# Results for crystals of two elements: maximum zone-centre phonon frequency without LO shift, Poisson's ratio and elastic constant C11

Listed below are the maximum zone-centre phonon frequency without LO shift, Poisson's ratio and elastic constant C11 of 19 crystals of two elements, each computed at the EAM level with LAMMPS 22 Jul 2025.

| crystal | max. phonon at Γ, no LO shift (cm⁻¹) | Poisson's ratio | C11 (GPa) |
|---|---|---|---|
| Ta8Co (I4/mmm) | 165 | 0.353 | 207 |
| AgAu4 (R-3m) | 141 | 0.407 | 204 |
| W2Mo5 (R-3m) | 255 | 0.304 | 469 |
| Ni3Pd (Cu3Au type) | 280 | 0.324 | 204 |
| CoAg3 (Cu3Au type) | 200 | 0.336 | 162 |
| Al3Ag (Cu3Au type) | 273 | 0.369 | 124 |
| Fe5Cu3 (R-3m) | 274 | 0.379 | 208 |
| Cu4Pt (R-3m) | 263 | 0.365 | 211 |
| Ni6Pt (R-3m) | 310 | 0.323 | 298 |
| Ag6Au7 (R-3m) | 180 | 0.413 | 169 |
| Cu2Ag3 (P4/nmm) | 225 | 0.381 | 147 |
| CoCu (R-3m) | 300 | 0.310 | 253 |
| Al4Pt (I4/mmm) | 302 | 0.330 | 179 |
| W3Mo4 (R3m) | 248 | 0.298 | 473 |
| NiAg9 (P-6m2) | 215 | 0.365 | 160 |
| CoCu8 (I4/mmm) | 246 | 0.332 | 223 |
| FeAu3 (Cu3Au type) | 181 | 0.381 | 218 |
| Co3Pd (Cu3Au type) | 277 | 0.349 | 215 |
| TaW3 (R-3m) | 226 | 0.297 | 458 |

The Poisson's ratio ranged from 0.297 for TaW3 to 0.413 for Ag6Au7. In most cases, a higher elastic constant C11 was accompanied by a lower Poisson's ratio.

An exception was FeAu3, whose elastic constant C11 of 218 GPa exceeded the 162 GPa of CoAg3, while its Poisson's ratio of 0.381 was higher than the 0.336 of CoAg3. A further exception was found for Cu4Pt and Al4Pt. Although the elastic constant C11 of Cu4Pt was higher (211 GPa vs. 179 GPa), its Poisson's ratio of 0.365 was higher than the 0.330 of Al4Pt. For the 3 crystals that contain gold, the Poisson's ratio averaged 0.400. The other crystals averaged 0.338.